## Values of density and effective electron mass for crystals that contain hafnium

Each of the 9 crystals that contain hafnium below is given with its density and effective electron mass. These were calculated with PBE in VASP.

```
crystal            density (g/cm³)  electron mass (mₑ)
HfGeSn2O8 (Cm)                 6.4                 0.3
HfSi2PbO8 (I-4m2)              6.8                 0.3
Ba3ZrHf2O9 (Cmmm)              7.4                 0.5
Ba3HfTi2O9 (P4mm)              6.7                 0.7
Li6Hf2O7 (C2/c)                5.4                 0.8
Hf4As2BrClO4 (P1)              8.8                 1.0
ZrHf2O6 (P-3m1)                9.1                 1.1
ZrHf2TiO8 (P-4m2)              7.8                 1.3
Hf3TiO8 (Cmmm)                 9.3                 1.4
```

A larger effective electron mass goes with a higher density in most cases here. Li6Hf2O7 and HfSi2PbO8 go against this. The effective electron mass of Li6Hf2O7 is larger, 0.8 mₑ against 0.3 mₑ. Yet its density is lower, 5.4 g/cm³ against 6.8 g/cm³. Hf3TiO8 has the highest density in the table, 9.3 g/cm³. Li6Hf2O7 has the lowest density, 5.4 g/cm³.

Calculations of this kind do not show whether all of these crystals can be made. Some exist only on paper.